This table lists the formation energy and maximum atomic spin moment of 13 crystals that contain caesium, calculated with PBE+U in VASP 6.6.1.

```
crystal                formation energy (eV/atom)  max. spin moment of an atom (μB)
Cs6FeCoO5 (Cm)                              -1.40                              3.65
CsRbFeO2 (P2_12_12_1)                       -1.45                              3.65
Cs3LiCrO4 (C2/c)                            -1.71                              2.16
Cs2VTlO4 (P2_1/m)                           -2.10                              0.00
Cs3Gd2Br9 (R-3c)                            -2.25                              6.86
CsMnAuF6 (Imma)                             -2.32                              3.63
Cs2NaGdCl6 (Fm-3m)                          -2.53                              6.85
Cs2RbCoF5 (P4/mbm)                          -2.67                              2.73
Cs3FeCo2F9 (P6_3/mmc)                       -2.67                              3.81
Cs3Cr2O2F7 (C2/c)                           -2.73                              2.17
CsRb2CoF6 (P-1)                             -2.74                              3.27
Cs2Mn3CuF12 (R-3m)                          -2.78                              4.15
CsScCoF6 (Imma)                             -3.42                              2.79
```

Knowing the maximum atomic spin moment of a crystal here doesn't tell you much about its formation energy. Cs6FeCoO5 and CsMnAuF6 have nearly the same maximum atomic spin moment (3.65 μB and 3.63 μB), but clearly different values of formation energy: -1.40 eV/atom and -2.32 eV/atom. For the 7 crystals that contain fluorine, the mean formation energy comes to -2.76 eV/atom. The remaining crystals average -1.91 eV/atom. The highest formation energy in the table belongs to Cs6FeCoO5, at -1.40 eV/atom, and the lowest formation energy belongs to CsScCoF6, at -3.42 eV/atom.